## Tellurium-doped crystals: calculated substitution energy and change in volume per atom

The table below lists the substitution energy and change in volume per atom of 13 tellurium-doped crystals. All values were calculated with r2SCAN in the unnamed code.

```
crystal     crystal structure                      defect  substitution energy (eV)  change in volume (%)
Cu2O                    Pn-3m  Te-doped, cell of 24 atoms                      1.20                   5.0
NbS                 NiAs type  Te-doped, cell of 36 atoms                      2.42                   2.8
ZnS                       R3m  Te-doped, cell of 30 atoms                      1.33                   2.7
AlN               zinc blende  Te-doped, cell of 54 atoms                      9.90                   2.6
Al4SbAs2P               P-42m  Te-doped, cell of 32 atoms                      1.25                   2.1
MgZn2Cd2S5                R3m  Te-doped, cell of 40 atoms                      1.73                   2.0
Ti5Se4                   I4/m  Te-doped, cell of 27 atoms                      1.08                   1.6
TiSe                NiAs type  Te-doped, cell of 36 atoms                      1.34                   1.5
Nb3Se4                 P6_3/m  Te-doped, cell of 42 atoms                      1.28                   1.4
AlIn4Sb2P3                R3m  Te-doped, cell of 30 atoms                      0.31                   1.3
ZnGeSb2                 I-42d  Te-doped, cell of 32 atoms                      0.27                   1.2
CaCdBiF                P4/nmm  Te-doped, cell of 32 atoms                     -0.29                   0.8
Ru2PS2Br                 P2_1  Te-doped, cell of 24 atoms                      0.45                   0.6
```

Among the crystals in the table, Te-doped AlN has the highest substitution energy (9.90 eV) and Te-doped CaCdBiF has the lowest substitution energy (-0.29 eV). Looking down the table, one sees that the substitution energy mostly follows the change in volume per atom: crystals with a larger change in volume per atom usually have a higher substitution energy. A comparison of Te-doped Cu2O with Te-doped MgZn2Cd2S5 runs against this tendency: Te-doped Cu2O has a larger change in volume per atom (5.0 % against 2.0 %), and yet its substitution energy, 1.20 eV, is lower than the 1.73 eV of Te-doped MgZn2Cd2S5. If the table is split into the 3 crystals that contain aluminium and the others, the mean substitution energy is 3.82 eV for the first group and 1.08 eV for the second.

The defects are neutral, and their energies refer to atoms exchanged with the pure elements.